# Calculated density and mean nearest-neighbour distance of crystals of three elements

The table lists the density and mean nearest-neighbour distance of 9 crystals of three elements, calculated with PET-OMat-S in UPET 0.3.1. The formula alone fixes the mean atomic mass, so it is not a result of the calculations.

| crystal | structure | density (g/cm³) | mean atomic mass (u) | mean nearest-neighbour distance (Å) |
|---|---|---|---|---|
| Ti5Al10Ru | P4mm | 4.0 | 38.1 | 2.7526 |
| AlInAs2 | Pmn2_1 | 4.6 | 72.9 | 2.5217 |
| Co3O2F4 | Pmn2_1 | 4.7 | 31.6 | 1.9240 |
| ZnCd5Se6 | C2 | 6.0 | 91.8 | 2.6488 |
| Cd3SnO4 | P3m1 | 6.2 | 65.0 | 2.2152 |
| ZrNbN2 | R-3m | 7.6 | 53.0 | 2.2584 |
| HfNiSn | half-Heusler | 10.4 | 118.6 | 2.6427 |
| Pt4SiGe3 | R3 | 13.0 | 128.3 | 2.5332 |
| GaPt6Pb | P4/mmm | 18.2 | 180.9 | 2.7833 |

The mean atomic mass mostly rises with the density: a higher density tends to mean a higher mean atomic mass. Against this tendency, ZrNbN2 has a higher density than AlInAs2 (7.6 g/cm³ against 4.6 g/cm³) and yet a lower mean atomic mass (53.0 u against 72.9 u). Volume per atom explains the result: 26.33 Å³ for AlInAs2 and 11.54 Å³ for ZrNbN2. Since density is mean atomic mass over this volume, AlInAs2 is less dense despite its heavier atoms.